**Calculated maximum atomic spin moment and formation energy of crystals of space group Cm**

Calculations with PBE in VASP 6.6.1 provided the maximum atomic spin moment and formation energy of 6 crystals of space group Cm, which are summarized in the table below.

| crystal | max. spin moment of an atom (μB) | formation energy (eV/atom) |
|---|---|---|
| Mg17Al11Co | 0.0 | -0.033 |
| Ni4Ge3As9 | 0.0 | -0.170 |
| Nb3Co3Ni5 | 0.1 | -0.201 |
| Cu4SeSO10 | 0.4 | -0.739 |
| Zn2CdNiO4 | 1.6 | -1.038 |
| MnFeSb2O6 | 3.8 | -1.303 |

The highest formation energy in the table belongs to Mg17Al11Co, at -0.033 eV/atom, and the lowest to MnFeSb2O6, at -1.303 eV/atom. The formation energy and the maximum atomic spin moment tend to move in opposite directions: a higher formation energy usually comes with a smaller maximum atomic spin moment. Averaged over the 3 crystals that contain oxygen, the formation energy is -1.027 eV/atom. For the remaining crystals the average is -0.135 eV/atom.